This table records the maximum atomic spin moment and gap between filled and empty levels obtained for 12 point defects in crystals that contain hydrogen. All values were calculated with HSE06 in VASP. These calculations started from structures that had already been relaxed with r2SCAN.

\begin{tabular}{lrrrr}
\hline
crystal & crystal structure & defect & max. spin moment of an atom (μB) & gap between filled and empty levels (eV) \\
\hline
YHSe & P-6m2 & Bi-doped, cell of 24 atoms & 0.34 & 0.0 \\
CdHClO & P6\_3mc & P-doped, cell of 32 atoms & 0.33 & 0.0 \\
NaHO & – & 25\% P, sheet & 0.41 & 0.0 \\
NaHS & P2\_1/m & H interstitial, cell of 37 atoms & 0.31 & 1.5 \\
CoH4Cl2O2 & C2/m & 25\% Te & 2.63 & 0.0 \\
Ba2H3NO6 & P-62m & K-doped, cell of 24 atoms & 0.14 & 0.2 \\
AgHF2 & R-3m & F vacancy, cell of 31 atoms & 0.13 & 0.6 \\
MnH4Cl2O2 & C2/m & S-doped, cell of 36 atoms & 4.59 & 1.4 \\
MgH2 & rutile & Cu-doped, cell of 48 atoms & 0.48 & 1.6 \\
LaYH6O6 & P-6 & H vacancy (site 2 of 2), cell of 27 atoms & 0.72 & 2.5 \\
Al5HO8 & P6\_3mc & Zn-doped, cell of 28 atoms & 0.26 & 0.0 \\
BaH2 & Pnma & Y-doped, cell of 24 atoms & 0.04 & 0.3 \\
\hline
\end{tabular}

The gap between filled and empty levels showed no clear dependence on maximum atomic spin moment across the table.